# Crystals that contain germanium: density of states near the Fermi level, Fermi velocity and volume per atom

Each row is one of 6 crystals that contain germanium. The columns give the density of states near the Fermi level, Fermi velocity and volume per atom. These were calculated in VASP with r2SCAN.

```
crystal,DOS within 0.2 eV of the Fermi level (states/eV per atom),mean Fermi velocity (×10⁵ m/s),volume per atom (Å³)
GePb3 (P-4m2),0.24,7.01,36.814
TiGe (rock salt),0.25,4.00,17.336
Ti2SiGe (C222),0.35,3.79,16.488
Ca2GeSn (Amm2),0.42,4.12,27.585
NbGe (rock salt),0.70,5.15,18.168
TiWGe (R3m),0.85,3.27,16.014
```

Crystals with a larger volume per atom mostly have a higher Fermi velocity. Ca2GeSn is an exception. Its volume per atom is larger than that of NbGe (27.585 Å³ against 18.168 Å³). But its Fermi velocity is lower: 4.12 ×10⁵ m/s against 5.15 ×10⁵ m/s. Split the table into the 3 crystals that contain titanium and the rest. The mean volume per atom is 16.613 Å³ for the first group and 27.522 Å³ for the second.